The following values of elastic constant C12, maximum zone-centre phonon frequency without LO shift, elastic constant C33 and lattice parameter a were obtained from PET-OMat-S+D3(BJ) calculations in UPET for 9 crystals of space group P3m1 that contain nitrogen.

| crystal | C12 (GPa) | max. phonon at Γ, no LO shift (cm⁻¹) | C33 (GPa) | a (Å) |
|---|---|---|---|---|
| ScAlGaN3 | 138.63 | 701 | 487.5 | 3.02 |
| ZnCdNCl | 68.15 | 591 | 64.1 | 3.75 |
| YScAlN3 | 134.60 | 668 | 416.2 | 3.18 |
| ScGaInN3 | 144.65 | 614 | 364.2 | 3.18 |
| GaInN2 | 92.16 | 641 | 298.7 | 3.37 |
| Ga3AsN4 | 103.28 | 622 | 192.4 | 3.19 |
| Al2GaP2N | 58.32 | 574 | 229.3 | 3.59 |
| YScGaN3 | 134.18 | 617 | 359.3 | 3.24 |
| YScInN3 | 108.33 | 593 | 320.7 | 3.33 |

The elastic constant C33 is highest for ScAlGaN3, at 487.5 GPa, and lowest for ZnCdNCl, at 64.1 GPa. On the whole, a higher elastic constant C12 goes together with a higher elastic constant C33 in this table. The tendency does not hold for every pair. For ZnCdNCl, the elastic constant C12 is higher than for Al2GaP2N (68.15 GPa and 58.32 GPa), but the elastic constant C33 is lower (64.1 GPa and 229.3 GPa).

Not all of the crystals considered here are necessarily accessible, since calculations of this kind do not decide that, and some exist only on paper.